Calculated shear modulus, minimum optical phonon frequency and Poisson's ratio for crystals that contain selenium

For 13 crystals that contain selenium, the table gives the shear modulus, minimum optical phonon frequency and Poisson's ratio as calculated with MACE-MPA-0+D3(BJ) in MACE 0.3.16.

| crystal | shear modulus (GPa) | min. optical phonon at Γ (cm⁻¹) | Poisson's ratio |
|---|---|---|---|
| As4Te4SeS (P2/m) | 8.2 | 51.34 | 0.351 |
| InSb3Te3Se3 (Cm) | 14.6 | 39.07 | 0.320 |
| MgZnCdSe3 (P3m1) | 16.1 | 30.41 | 0.357 |
| BiSb3Se6 (Cm) | 16.3 | 46.88 | 0.304 |
| Sb4Te5Se (P2/m) | 17.6 | 51.26 | 0.288 |
| Y2Bi2Te3Se3 (Cm) | 18.8 | 36.12 | 0.277 |
| Ga4Te2SeS (Pm) | 20.5 | 53.10 | 0.255 |
| Ga8Se7S (Cm) | 20.7 | 21.60 | 0.260 |
| Ga6Se5S (Cm) | 21.8 | 57.91 | 0.257 |
| ScAlSe3 (P3m1) | 23.0 | 55.66 | 0.263 |
| ScSiSe3 (R-3) | 23.9 | 72.65 | 0.220 |
| W2MoSeS5 (Cm) | 47.4 | 92.01 | 0.224 |
| SrMnSeO6 (P312) | 48.8 | 122.30 | 0.295 |

Looking at the minimum optical phonon frequency column, the highest value belongs to SrMnSeO6 (122.30 cm⁻¹) and the lowest to Ga8Se7S (21.60 cm⁻¹). A higher minimum optical phonon frequency mostly goes with a higher shear modulus in this table. The tendency does not hold for As4Te4SeS and Ga8Se7S: As4Te4SeS has the higher minimum optical phonon frequency, 51.34 cm⁻¹ against 21.60 cm⁻¹, but a lower shear modulus, 8.2 GPa against 20.7 GPa. Keep in mind that some of these crystals exist only on paper. Whether each of them can be made is not something these calculations tell us.